**Table of gap between filled and empty levels, defect formation energy and maximum atomic spin moment for point defects in crystals that contain titanium**

For 6 point defects in crystals that contain titanium I have put together the gap between filled and empty levels, defect formation energy and maximum atomic spin moment below. None of these numbers are measured. They come from PBE calculations run in Quantum ESPRESSO.

```
crystal       crystal structure                                                                  defect  gap between filled and empty levels (eV)  defect formation energy (eV)  max. spin moment of an atom (μB)
HfTi3O8                   P-4m2                              Ti vacancy (site 2 of 2), cell of 47 atoms                                       0.0                         15.20                             0.623
ZrTiO4                     Pnc2                                            Zr vacancy, cell of 23 atoms                                       0.1                         15.96                             0.576
Ba2SrHfTi2O9               P3m1                                       Sr interstitial, cell of 31 atoms                                       0.0                          4.94                             0.002
BaTiO3                      R3m  Ba vacancy, +1.2% biaxial strain in the (0001) plane, cell of 34 atoms                                       0.0                          8.67                             0.122
Ti2MnNiO6                    R3                                            Mn vacancy, cell of 39 atoms                                       0.0                          2.18                             3.581
HfTiO4                  P-42_1m                                        F interstitial, cell of 25 atoms                                       1.0                         -0.06                             0.396
```

In this table the defect formation energy and the gap between filled and empty levels show no clear relation to each other. The Zr vacancy in ZrTiO4 has the highest defect formation energy in the table, at 15.96 eV. The lowest defect formation energy belongs to the F interstitial in HfTiO4, at -0.06 eV.

Each defect is neutral, and its energy is counted relative to the pure elements for any atoms added or removed.